Calculated transverse speed of sound, formation energy and bulk modulus for crystals that contain niobium

Calculated transverse speed of sound, formation energy and bulk modulus of 7 crystals that contain niobium. Method PBEsol, program unnamed.

```
crystal             transverse speed of sound (km/s)  formation energy (eV/atom)  bulk modulus (GPa)
Rb2KTa2NbO9 (P3m1)                              2.44                     −2.6393              139.93
Zr3Ti2NbN6 (C2/m)                               4.92                     −1.7504              283.99
Hf2TaNbC4 (P4/mmm)                              4.21                     −0.8440              290.56
TiNbSi (P-62m)                                  3.96                     −0.7302              180.66
NbMoSiC (P-6m2)                                 3.90                     −0.4360              233.55
TiNb2Mo3 (P4/mmm)                               2.39                     −0.0987              213.65
TiNb2 (CdI2 type)                               2.29                      0.0021              159.07
```

Zr3Ti2NbN6 has the highest transverse speed of sound (4.92 km/s), and TiNb2 has the lowest transverse speed of sound (2.29 km/s). Where bulk modulus is higher, transverse speed of sound is mostly higher as well. Hf2TaNbC4 and Zr3Ti2NbN6 go against this. Hf2TaNbC4 has the higher bulk modulus (290.56 GPa against 283.99 GPa) but a lower transverse speed of sound (4.21 km/s against 4.92 km/s).

Not all crystals listed here are necessarily possible to make. Some exist only on paper, and calculations like these do not settle the question.